### Bulk modulus, lattice parameter c and lattice parameter b of crystals of space group C222 that contain silicon

Shown below are 7 crystals of space group C222 that contain silicon with their bulk modulus, lattice parameter c and lattice parameter b. All values were calculated with PBE using VASP 6.6.1.

```
crystal	bulk modulus (GPa)	c (Å)	b (Å)
ZrTa2Si6	166.14	6.70	8.39
W2MoSi6	216.06	6.63	8.00
TiTa2Si6	171.74	6.60	8.29
Ta2NbSi6	182.20	6.60	8.33
Ta2WSi6	194.92	6.56	8.29
Ta2VSi6	177.16	6.52	8.27
NbSi2O6	85.92	6.28	9.96
```

The bulk modulus and the lattice parameter b broadly move in opposite directions: where the bulk modulus is higher, the lattice parameter b is mostly smaller. The trend does not hold everywhere. Compared with TiTa2Si6, Ta2NbSi6 has a higher bulk modulus (182.20 GPa against 171.74 GPa), but its lattice parameter b is larger (8.33 Å against 8.29 Å). Among these crystals, the bulk modulus is highest for W2MoSi6 and lowest for NbSi2O6, at 216.06 GPa and 85.92 GPa respectively.